**Results for crystals of space group P4mm: density of states near the Fermi level and volume per atom**

For 12 crystals of space group P4mm, the table reports the density of states near the Fermi level and volume per atom as calculated with PBE in SIESTA 5.4.2. The formula gives the mean atomic mass directly. It is not an outcome of the calculations.

```
crystal     DOS within 0.2 eV of the Fermi level (states/eV per atom)  mean atomic mass (u)  volume per atom (Å³)
LaMoN3                                                          0.104                    55                  13.8
Al3CuPtRh3                                                      0.240                    81                  13.7
CsLa2AsC                                                        0.302                   100                  38.6
Zn4SnTe4Se                                                      0.309                    97                  28.8
Al3CuPd3Pt                                                      0.369                    82                  14.4
TiNbCr2N2                                                       0.407                    45                  10.9
Al2CuRh                                                         0.432                    55                  14.1
Al3Ni3CuPt                                                      0.434                    64                  12.5
PtRhMo2                                                         0.681                   122                  15.3
MnFeCo3Ni3                                                      0.986                    58                  11.3
NiAgIr2                                                         1.096                   138                  14.4
PtRhRu2                                                         1.159                   125                  14.4
```

The volume per atom ranges from 10.9 Å³ for TiNbCr2N2 to 38.6 Å³ for CsLa2AsC. Crystals with a larger volume per atom tend to have a higher mean atomic mass as well, though not in every case. Against the trend, the mean atomic mass of CsLa2AsC is lower than that of NiAgIr2, 100 u against 138 u, although its volume per atom is larger, 38.6 Å³ against 14.4 Å³.